Entries: 15 crystals that contain cadmium. For each, elastic constant C33 and mean nearest-neighbour distance as calculated with PET-OMat-S (UPET).

| crystal | structure | C33 (GPa) | mean nearest-neighbour distance (Å) |
|---|---|---|---|
| Cd3Ge3B2C2 | P-6m2 | 107 | 2.22 |
| VCd2BO6 | R3 | 149 | 1.70 |
| Be2CdHgS4 | P3m1 | 157 | 2.26 |
| AlCd2AgS4 | I-42m | 70 | 2.39 |
| Zn2CdNi | P4/mmm | 78 | 2.61 |
| CdNiS2 | R3m | 106 | 2.30 |
| MgZn3CdTe5 | R3m | 74 | 2.71 |
| Li2CdSiGe2 | R3m | 88 | 2.56 |
| Cd4HgS5 | R3m | 87 | 2.57 |
| CdHgSeS | P3m1 | 80 | 2.62 |
| Zn3Cd3TeS5 | P3m1 | 105 | 2.45 |
| Cd2Cu2N | P4/mmm | 47 | 2.25 |
| CdCo2O3 | P3m1 | 203 | 2.01 |
| Cd2PbTe3 | P3m1 | 49 | 2.92 |
| MgCd4Te5 | I-4m2 | 44 | 2.85 |

The largest mean nearest-neighbour distance belongs to Cd2PbTe3 (2.92 Å) and the smallest to VCd2BO6 (1.70 Å). Where the mean nearest-neighbour distance is larger, the elastic constant C33 is mostly lower. Cd4HgS5 and Cd2Cu2N go against the trend. Mean nearest-neighbour distance: 2.57 Å and 2.25 Å. Elastic constant C33: 87 GPa and 47 GPa, so the elastic constant C33 of Cd4HgS5 is higher. Similar mean nearest-neighbour distance, different elastic constant C33: Be2CdHgS4 (2.26 Å, 157 GPa) and Cd2Cu2N (2.25 Å, 47 GPa).